For 13 crystals that contain sulfur, the density and mean nearest-neighbour distance were calculated with PET-OMat-S using UPET 0.3.1. The results are given below. The mean atomic mass is not a calculated result but follows from the formula.

```
crystal	structure	mean atomic mass (u)	density (g/cm³)	mean nearest-neighbour distance (Å)
SnPb2TeS2	I4mm	121	6.53	2.85
PtS	P4_2/m	114	10.77	2.34
Cd5Te4S	R3m	110	5.36	2.78
MgHgS2	P4/mmm	72	6.00	2.71
InAgS2	P3m1	72	4.66	2.49
TaFeS2O2	P2/m	55	6.02	2.17
KSnS2	R-3m	55	3.52	2.88
CoCu2SnS4	C2	54	4.55	2.30
CuS	Cccm	48	4.38	2.30
Zn3S4	Fd-3m	46	4.06	2.37
Cr2FeS4	spinel	41	3.86	2.33
Sc2ZnS4	spinel	41	3.21	2.44
NaLi5S3	Imm2	17	1.68	2.45
```

The highest density in the table belongs to PtS, at 10.77 g/cm³. The lowest density belongs to NaLi5S3, at 1.68 g/cm³. The mean atomic mass and the density generally rise together across the table. The tendency does not hold for KSnS2 and CuS. Although KSnS2 has the higher mean atomic mass, 55 u compared with 48 u, its density of 3.52 g/cm³ is lower than the 4.38 g/cm³ of CuS. The volume per atom of KSnS2 is 26.15 Å³, against 18.11 Å³ for CuS. This is why KSnS2 is less dense than CuS even though its mean atomic mass is higher. Cd5Te4S and TaFeS2O2 form a further exception: Cd5Te4S has the higher mean atomic mass (110 u against 55 u), yet its density is lower than that of TaFeS2O2 (5.36 g/cm³ against 6.02 g/cm³). Cd5Te4S is the less dense of the two, although its atoms are heavier than those of TaFeS2O2. The reason is the volume per atom, which is 34.20 Å³ for Cd5Te4S against 15.30 Å³ for TaFeS2O2.

Some of these crystals exist only on paper, and calculations of this type do not tell whether all of them can be made.